### Volume per atom, density and band gap, calculated for crystals of space group Cmce

Using PBEsol in the unnamed code, the volume per atom, density and band gap were calculated for 14 crystals of space group Cmce, and the results are tabulated below.

| crystal | volume per atom (Å³) | density (g/cm³) | band gap (eV) |
|---|---|---|---|
| LaBi2 | 31.810 | 9.69 | 0.00 |
| SnBi | 28.650 | 9.50 | 0.00 |
| La2Co3 | 18.086 | 8.35 | 0.00 |
| CuAgN | 13.196 | 7.78 | 0.00 |
| In | 28.290 | 6.74 | 0.00 |
| Ba4Ti2PtO10 | 14.615 | 6.68 | 2.05 |
| Ga | 19.089 | 6.07 | 0.00 |
| BeInN | 13.162 | 5.80 | 0.00 |
| Sr2SnO4 | 14.756 | 5.75 | 2.99 |
| LaSO | 18.873 | 5.48 | 1.33 |
| Ba3AlAs3 | 31.706 | 4.97 | 0.58 |
| Ba4P2O | 30.594 | 4.86 | 0.91 |
| Ca2PN3 | 12.368 | 3.43 | 2.63 |
| KBeN | 13.444 | 2.56 | 1.54 |

On the whole, the band gap falls as the density rises. For Ba4Ti2PtO10 and Ba3AlAs3 the order is different: Ba4Ti2PtO10 has the higher density (6.68 g/cm³ versus 4.97 g/cm³), while its band gap (2.05 eV) is larger than that of Ba3AlAs3 (0.58 eV).

As a rule, band gaps from PBEsol come out smaller than measured.